For 9 crystals of four elements, I calculated the band gaps with v2-sregTM in VASP, and the results are in the table below. All structures had been relaxed beforehand with HSE06. The average atomic mass column needs no calculation beyond the formula itself.

| crystal | structure | mean atomic mass (u) | band gap (eV) |
|---|---|---|---|
| NaFeBi2O6 | R3 | 59 | 0.306 |
| AgAsSeS | R3m | 73 | 0.258 |
| Li3AlGa2O6 | Cm | 24 | 1.399 |
| InAgSeS | R3m | 83 | 0.176 |
| LiTa2AgO6 | R3 | 57 | 2.557 |
| MgAg2SnTe4 | Aem2 | 109 | 0.332 |
| Ca2LuRuO6 | C2/m | 45 | 0.405 |
| ScAgSeS | R3m | 66 | 1.302 |
| Zr2SiGeO8 | I-4m2 | 34 | 4.846 |

Where the band gap is larger, the mean atomic mass tends to be lower. Compare MgAg2SnTe4 with AgAsSeS. The band gap of MgAg2SnTe4 is larger (0.332 eV against 0.258 eV), and still its mean atomic mass of 109 u is higher than that of AgAsSeS, which is 73 u. Looking at band gap, Zr2SiGeO8 comes out highest at 4.846 eV and InAgSeS lowest at 0.176 eV.